# Results on mean nearest-neighbour distance and surface energy for films with (100) faces

Listed below are the mean nearest-neighbour distance and surface energy of 12 films with (100) faces. All values are calculated, with PBEsol as the method and Quantum ESPRESSO as the program.

| crystal | crystal structure | film | mean nearest-neighbour distance (Å) | surface energy (J/m²) |
|---|---|---|---|---|
| TiVO4(100) | Cmmm | 6.4 Å | 1.8177 | 0.34 |
| TiO2(100) | C2/m | 17.5 Å | 1.8452 | 0.83 |
| TaWO4(100) | Cmmm | 7.0 Å | 1.9572 | 1.49 |
| PdF2(100) | P4_2/mnm | 9.6 Å | 2.0845 | 0.47 |
| NiRuGe2(100) | Pmn2_1 | 6.3 Å | 2.3512 | 1.86 |
| NbP2(100) | C2/m | 15.4 Å | 2.4166 | 2.45 |
| LaClO(100) | P4/nmm | 6.1 Å | 2.5309 | 0.80 |
| BaNbMnAs2(100) | I-4m2 | 6.0 Å | 2.6296 | 1.32 |
| ZrSiSe(100) | P4/nmm | 5.4 Å | 2.6376 | 1.83 |
| NaZnSb(100) | P4/nmm | 4.4 Å | 2.7528 | 0.41 |
| K2Au3(100) | Immm | 9.7 Å | 2.9286 | 0.45 |
| LiZr(100) | P4/nmm | 9.0 Å | 2.9301 | 1.22 |

No clear relation between surface energy and mean nearest-neighbour distance is apparent in this table. The largest mean nearest-neighbour distance in the table belongs to LiZr(100) (2.9301 Å), the smallest to TiVO4(100) (1.8177 Å).